This data set contains 8 point defects in crystals that contain zinc. For each, MACE with MACE-MPA-0 provides the calculated defect formation energy, outward shift of the neighbours and maximum shift of a host atom.

```json
[
  {"crystal": "Li2MgZnAg4", "crystal structure": "R-3m", "defect": "Li-on-Mg antisite, cell of 32 atoms", "defect formation energy (eV)": 0.037, "mean outward shift of neighbours (Å)": -0.03, "max. shift of a host atom (Å)": 0.064},
  {"crystal": "MgZnCd2Se4", "crystal structure": "I-4", "defect": "Mg-on-Zn antisite, cell of 32 atoms", "defect formation energy (eV)": -1.079, "mean outward shift of neighbours (Å)": 0.08, "max. shift of a host atom (Å)": 0.080},
  {"crystal": "ZnCdSnO4", "crystal structure": "Imma", "defect": "Zn vacancy, cell of 27 atoms", "defect formation energy (eV)": 4.734, "mean outward shift of neighbours (Å)": 0.14, "max. shift of a host atom (Å)": 0.150},
  {"crystal": "MgZnSn2O6", "crystal structure": "R3", "defect": "Zn-on-Sn antisite (site 2 of 2), cell of 40 atoms", "defect formation energy (eV)": 3.202, "mean outward shift of neighbours (Å)": 0.04, "max. shift of a host atom (Å)": 0.154},
  {"crystal": "Zn2SeS", "crystal structure": "R3m", "defect": "Zn vacancy (next to 1 S and 3 Se), cell of 27 atoms", "defect formation energy (eV)": 2.874, "mean outward shift of neighbours (Å)": -0.16, "max. shift of a host atom (Å)": 0.207},
  {"crystal": "Zn4Te2SeS", "crystal structure": "P-42m", "defect": "Te-on-S antisite, cell of 32 atoms", "defect formation energy (eV)": 0.376, "mean outward shift of neighbours (Å)": 0.25, "max. shift of a host atom (Å)": 0.249},
  {"crystal": "Mg5Zn2O7", "crystal structure": "C2/m", "defect": "O vacancy (next to 3 Mg and 3 Zn), cell of 55 atoms", "defect formation energy (eV)": 5.396, "mean outward shift of neighbours (Å)": -0.07, "max. shift of a host atom (Å)": 0.447},
  {"crystal": "Zn2Al3GaO8", "crystal structure": "R-3m", "defect": "O vacancy (next to 3 Al and 1 Zn), cell of 27 atoms", "defect formation energy (eV)": 6.360, "mean outward shift of neighbours (Å)": -0.07, "max. shift of a host atom (Å)": 0.466}
]
```

As a rule, though not without exceptions, the maximum shift of a host atom is larger where the defect formation energy is higher. Compare the Zn vacancy in ZnCdSnO4 with the Te-on-S antisite in Zn4Te2SeS: the Zn vacancy in ZnCdSnO4 has a higher defect formation energy (4.734 eV against 0.376 eV), and still its maximum shift of a host atom is smaller (0.150 Å against 0.249 Å). At 0.466 Å, the maximum shift of a host atom of the O vacancy in Zn2Al3GaO8 is the largest in the table. The Li-on-Mg antisite in Li2MgZnAg4 sits at the other end with 0.064 Å. The mean maximum shift of a host atom is 0.304 Å among the 4 crystals that contain oxygen and 0.150 Å among the others.